Calculations with PBEsol in SIESTA give the band gap, ionisation energy and electron affinity of the 16 films that contain zinc shown in the table. The crystal structures were relaxed beforehand with r2SCAN.

| crystal | crystal structure | film | band gap (eV) | ionisation energy (eV) | electron affinity (eV) |
|---|---|---|---|---|---|
| BaZnF4(010) | Cmc2_1 | 14.6 Å | 4.894 | 7.2 | 2.259 |
| ZnS(11-20) | wurtzite | 3.8 Å | 3.689 | 6.4 | 2.752 |
| ZnSe(11-20) | wurtzite | 6.1 Å | 2.616 | 6.1 | 3.452 |
| MgZn4SeS4(11-20) | R3m | 3.9 Å | 3.159 | 5.9 | 2.743 |
| Zn4HgTe5(11-20) | R3m | 8.7 Å | 1.653 | 5.2 | 3.587 |
| Zn5TeSeS3(010) | Imm2 | 5.9 Å | 1.618 | 5.2 | 3.570 |
| Zn2CdHg2Te5(010) | Imm2 | 8.9 Å | 1.222 | 5.1 | 3.829 |
| ZnHg2Te3(010) | Imm2 | 20.0 Å | 0.589 | 4.9 | 4.344 |
| Mg5ZnO6(100) | C2/m | 19.0 Å | 3.462 | 4.9 | 1.430 |
| Na2HfZnO4(010) | C2/m | 6.3 Å | 2.439 | 4.9 | 2.428 |
| ZnPbO2(010) | P2_1/m | 5.5 Å | 2.476 | 4.8 | 2.359 |
| MgZn4O5(110) | I4/mmm | 4.3 Å | 1.353 | 4.8 | 3.430 |
| ZnSb(001) | Pbca | 12.1 Å | 0.360 | 4.5 | 4.160 |
| MgZnO2(001) | I4_1/amd | 6.4 Å | 1.523 | 4.4 | 2.846 |
| LuZnCuAs2(11-20) | P3m1 | 6.0 Å | 0.305 | 4.2 | 3.853 |
| Mg4ZnO5(100) | C2/m | 12.9 Å | 0.238 | 4.0 | 3.798 |

The largest electron affinity, 4.344 eV, belongs to ZnHg2Te3(010), the smallest, 1.430 eV, to Mg5ZnO6(100). Crystals with a larger band gap generally have a smaller electron affinity. The tendency does not hold for ZnS(11-20) and ZnPbO2(010): the band gap of ZnS(11-20) is larger (3.689 eV against 2.476 eV), while its electron affinity is larger (2.752 eV against 2.359 eV). The electron affinity averages 3.920 eV among the 3 crystals that contain mercury and 3.006 eV among the rest.